### Calculated distance to the site's neighbours and change in volume per atom of point defects in crystals that contain cadmium

This table holds calculated distance to the site's neighbours and change in volume per atom for 12 point defects in crystals that contain cadmium. I ran the calculations in SevenNet at the SevenNet-l3i5 level.

| crystal | crystal structure | defect | mean distance to neighbours (Å) | change in volume (%) |
|---|---|---|---|---|
| CdCu2SiSe4 | I-4 | 25% Mn | 2.52 | 2.075 |
| Cr2CdSe4 | spinel | 25% Ti | 2.61 | 1.768 |
| BeCdTeSe | P3m1 | Bi-doped, cell of 36 atoms | 2.53 | 1.487 |
| GaInCdO4 | Imma | F-doped, cell of 28 atoms | 2.34 | 1.103 |
| CdZnS2 | P3m1 | Mn-doped, cell of 32 atoms | 2.44 | 0.396 |
| MgZn2CdO4 | Pm | N-doped, cell of 32 atoms | 2.07 | 0.155 |
| Mg2Zn3CdTe6 | P3m1 | 4.17% Sb | 2.64 | 0.098 |
| Ti2CdPb | Pmmm | Mg-doped, cell of 32 atoms | 3.01 | -0.050 |
| CaLaCd2 | Heusler | 12.5% Sc | 3.25 | -1.048 |
| CdSnAs2 | I-42d | Ge-doped, cell of 32 atoms | 2.52 | -1.292 |
| CdS | wurtzite | Mo-doped, cell of 36 atoms | 2.27 | -1.554 |
| CdCN2 | R-3m | Zn-doped, cell of 32 atoms | 2.25 | -2.535 |

The distance to the site's neighbours and the change in volume per atom do not appear to be related in any clear way here. In distance to the site's neighbours, Bi-doped BeCdTeSe and Ge-doped CdSnAs2 are almost equal, at 2.53 Å and 2.52 Å. In change in volume per atom they are not, at 1.487 % and -1.292 %. In this table the largest distance to the site's neighbours belongs to CaLaCd2 with 12.5% Sc, with 3.25 Å, and the smallest distance to the site's neighbours to N-doped MgZn2CdO4, with 2.07 Å.